## Calculated values of ionisation energy and electron affinity for a set of sheets that contain cadmium

Here you will find 16 sheets that contain cadmium together with their ionisation energy and electron affinity. Every value comes from a PBE calculation run in GPAW.

| crystal | ionisation energy (eV) | electron affinity (eV) |
|---|---|---|
| CdSnCl6 | 7.98 | 5.0 |
| TiCdBr3Cl3 | 7.34 | 5.6 |
| MgZnCd2Cl8 | 7.96 | 3.9 |
| SrCaCd2Br8 | 7.40 | 4.2 |
| CdCl2 | 8.02 | 4.1 |
| Zn2CdHgCl8 | 7.58 | 4.8 |
| SrCa3Cd4Br16 | 7.43 | 4.1 |
| CdSiCl6 | 7.60 | 3.9 |
| CdCoBr4 | 5.91 | 5.5 |
| CdGeCl6 | 7.76 | 5.2 |
| CdSe | 5.12 | 4.6 |
| CdSnCl4 | 6.83 | 3.8 |
| Mg3CdI8 | 6.42 | 4.0 |
| ZnCd2Cl6 | 7.93 | 4.0 |
| CdSnO2 | 4.70 | 3.2 |
| SrCdBr4 | 7.35 | 4.2 |

Of all entries, CdSnO2 has the lowest ionisation energy and CdCl2 the highest, at 4.70 eV and 8.02 eV respectively. If you compare ionisation energy with electron affinity row by row, no consistent trend shows up.

For TiCdBr3Cl3 and SrCdBr4 the ionisation energy is almost the same (7.34 eV versus 7.35 eV), yet the electron affinity of TiCdBr3Cl3 is 5.6 eV and that of SrCdBr4 is 4.2 eV. The 9 crystals that contain chlorine have a mean ionisation energy of 7.67 eV. The others average 6.33 eV.